Point defects in crystals that contain selenium and their calculated defect formation energy and outward shift of the neighbours

The entries in the table are the defect formation energy and outward shift of the neighbours of 11 point defects in crystals that contain selenium, computed with r2SCAN in VASP 6.6.1.

| crystal | crystal structure | defect | defect formation energy (eV) | mean outward shift of neighbours (Å) |
|---|---|---|---|---|
| Cd2SeS | R3m | Se vacancy (site 1 of 2), cell of 31 atoms | 2.99 | -0.3 |
| Ge6Te5Se | Cm | Ge-on-Te antisite (site 3 of 5), cell of 36 atoms | 1.56 | -0.2 |
| InAgSe2 | I-42d | In vacancy, cell of 31 atoms | 3.99 | -0.2 |
| Hg6Te3Se2S | P3m1 | S-on-Se antisite (site 2 of 2), cell of 36 atoms | 0.19 | -0.1 |
| Zn2TeSe | R3m | Zn vacancy (next to 3 Se and 1 Te), cell of 27 atoms | 2.81 | 0.0 |
| Sr3Te2Se | P-6m2 | Se vacancy, cell of 23 atoms | 5.19 | 0.0 |
| Zn5CdSe3S3 | P3m1 | Zn vacancy (site 3 of 5), cell of 35 atoms | 4.34 | 0.1 |
| Zn3Be2SeS4 | R3m | Se-on-S antisite (site 2 of 4), cell of 40 atoms | 0.58 | 0.1 |
| Hg2SeS | P-4m2 | Se-on-S antisite, cell of 32 atoms | -0.10 | 0.1 |
| Rh3Pb2Se2 | R-3m | Rh-on-Pb antisite (6-fold site), cell of 28 atoms | 2.24 | 0.2 |
| LaTlSe2 | R-3m | La vacancy, cell of 27 atoms | 8.62 | 0.3 |

Knowing the outward shift of the neighbours of a crystal in this table tells us little about its defect formation energy. We treat the defects as neutral and give their energies for the exchange of atoms with the pure elements.